## Summary of minimum optical phonon frequency and volume per atom for crystals that contain caesium

The following table gives the minimum optical phonon frequency and volume per atom of 6 crystals that contain caesium, as calculated in VASP with r2SCAN.

```
crystal                     min. optical phonon at Γ (cm⁻¹)  volume per atom (Å³)
CsCdF3 (cubic perovskite)                              82.1                  18.1
CsSeN (Amm2)                                           67.2                  28.4
CsICl2 (R-3m)                                          46.7                  36.1
CsRbI2 (P-3m1)                                         45.2                  54.8
CsHgCl3 (cubic perovskite)                             36.8                  30.3
CsHgSb (P6_3/mmc)                                      26.6                  40.8
```

In most cases, a higher minimum optical phonon frequency goes together with a smaller volume per atom. Compare CsICl2 and CsHgCl3: the minimum optical phonon frequency is higher for CsICl2 (46.7 cm⁻¹ as opposed to 36.8 cm⁻¹), yet the volume per atom of CsICl2 is larger, at 36.1 Å³ against 30.3 Å³.